Crystals that contain hafnium compared by density of states near the Fermi level and volume per atom

Below are density of states near the Fermi level and volume per atom of 14 crystals that contain hafnium. None of the values is measured. They were computed in GPAW with PBE. The mean atomic mass column needs no calculation. The formula alone fixes it. Volumes from PBE tend to be slightly too large. The densities are then slightly too low.

| crystal | DOS within 0.2 eV of the Fermi level (states/eV per atom) | volume per atom (Å³) | mean atomic mass (u) |
|---|---|---|---|
| HfTiSnN3 (P3m1) | 0.097 | 13.665 | 64.5 |
| Hf6AlBSb (P-6) | 0.457 | 19.509 | 136.7 |
| ZrHf2TiN4 (Pmm2) | 0.359 | 11.393 | 69.0 |
| Hf2Pd (I4/mmm) | 0.652 | 19.633 | 154.5 |
| HfGa8 (I4/mmm) | 0.508 | 18.274 | 81.8 |
| HfWSi2 (P4/mmm) | 0.624 | 15.976 | 104.6 |
| Hf2Ge (I4/mcm) | 0.396 | 19.521 | 143.2 |
| HfTaSiC (P4/mmm) | 0.392 | 14.996 | 99.9 |
| HfWN (Cmmm) | 0.658 | 13.959 | 125.4 |
| HfGeN2 (P4/mmm) | 0.354 | 11.984 | 69.8 |
| HfCrF6 (Fm-3m) | 0.545 | 17.506 | 43.1 |
| HfTiRuN3 (P3m1) | 0.437 | 10.409 | 61.6 |
| HfSnSe4 (P4/mmm) | 0.597 | 25.196 | 102.2 |
| ScHf5 (P-62m) | 0.686 | 22.698 | 156.2 |

The volume per atom spans from 10.409 Å³ for HfTiRuN3 to 25.196 Å³ for HfSnSe4. The trend is positive. A larger volume per atom usually comes with a higher mean atomic mass. Not every pair fits. For HfGa8, the volume per atom is 18.274 Å³, larger than the 13.959 Å³ of HfWN. Its mean atomic mass of 81.8 u is lower than the 125.4 u of HfWN. Split the table by whether the crystals contain nitrogen. The 5 that do average 12.282 Å³ in volume per atom. The rest average 19.257 Å³.